Calculated minimum direct gaps for crystals that contain arsenic

For 18 crystals that contain arsenic we calculated the minimum direct gaps with HSE06@PBE, using GPAW, and the results are collected in the table below. The crystal structures had been relaxed beforehand with PBEsol. The mean atomic mass needs no calculation, as it follows from the formula alone.

```
crystal,structure,minimum direct gap (eV),mean atomic mass (u)
Al5InAs6,P3m1,1.832,58.3
NaMgAs,P4/nmm,1.745,40.7
Au3AsS3,R3c,2.214,108.9
Ag3AsS3,R3c,2.319,70.7
Al4As3P,Amm2,2.086,45.5
Al2Ga2AsP3,Amm2,2.168,45.2
Ga6AsP5,C222,2.173,54.0
Al4SbAs3,Pmm2,1.470,56.8
GaIn2AsP2,I-4m2,1.131,72.7
Ga4InAs2P3,Cm,1.629,63.6
Al2In2BAs5,Cm,1.052,66.9
Ga3B3AsN5,Cm,1.527,32.2
AlB2AsP2,I-4m2,1.418,30.9
AlIn2AsP2,I-4m2,1.630,65.6
RbSr2AsI2,P-6m2,1.516,98.2
NaAsTeSe,R3m,1.742,76.1
K5Sr2As3,I4/mmm,0.914,59.5
Mg4AsNCl2,I-4m2,2.332,32.1
```

At one end of the range sits Mg4AsNCl2, whose minimum direct gap is 2.332 eV, and at the other end sits K5Sr2As3, with 0.914 eV. Across this set, knowing the minimum direct gap of a crystal says little about its mean atomic mass. For the 3 crystals that contain boron, the mean minimum direct gap comes to 1.332 eV, and for the rest it comes to 1.793 eV. Ag3AsS3 and Mg4AsNCl2 have nearly the same minimum direct gap (2.319 eV and 2.332 eV), yet their mean atomic mass differs clearly, 70.7 u against 32.1 u.